The density, volume per atom and minimum direct gap of 12 crystals of space group R3 are shown below. They were computed with the unnamed code at the r2SCAN level. The mean atomic mass is not a calculated result. It follows from the chemical formula.

| crystal | density (g/cm³) | volume per atom (Å³) | minimum direct gap (eV) | mean atomic mass (u) |
|---|---|---|---|---|
| Ge3Sn3P8 | 4.31 | 22.6 | 0.30 | 59 |
| Na2Nb2S3O3 | 3.75 | 16.6 | 1.60 | 38 |
| La4Y2O9 | 6.27 | 15.5 | 4.52 | 58 |
| Ce2CdSnO6 | 6.72 | 15.0 | 0.73 | 61 |
| Ti3Cu2P6TeO24 | 3.51 | 12.7 | 0.69 | 27 |
| HfTiInCuO6 | 7.08 | 11.7 | 1.31 | 50 |
| Li2NbBiO6 | 6.21 | 11.0 | 2.15 | 41 |
| MgTi2GeO6 | 4.37 | 11.0 | 2.23 | 29 |
| ZnCdGe2O6 | 6.56 | 10.6 | 2.84 | 42 |
| Li2NbVO6 | 4.21 | 10.0 | 3.10 | 25 |
| Li2TaAsO6 | 6.40 | 9.5 | 3.94 | 37 |
| AlGaO3 | 5.08 | 9.5 | 4.94 | 29 |

The smallest minimum direct gap is found for Ge3Sn3P8, with 0.30 eV. The largest is found for AlGaO3, with 4.94 eV. Most crystals with a larger minimum direct gap show a smaller volume per atom. Compare La4Y2O9 and Li2NbBiO6. The minimum direct gap is 4.52 eV for La4Y2O9 and 2.15 eV for Li2NbBiO6. The volume per atom is 15.5 Å³ for La4Y2O9 and 11.0 Å³ for Li2NbBiO6. So La4Y2O9 has the larger minimum direct gap but the larger volume per atom.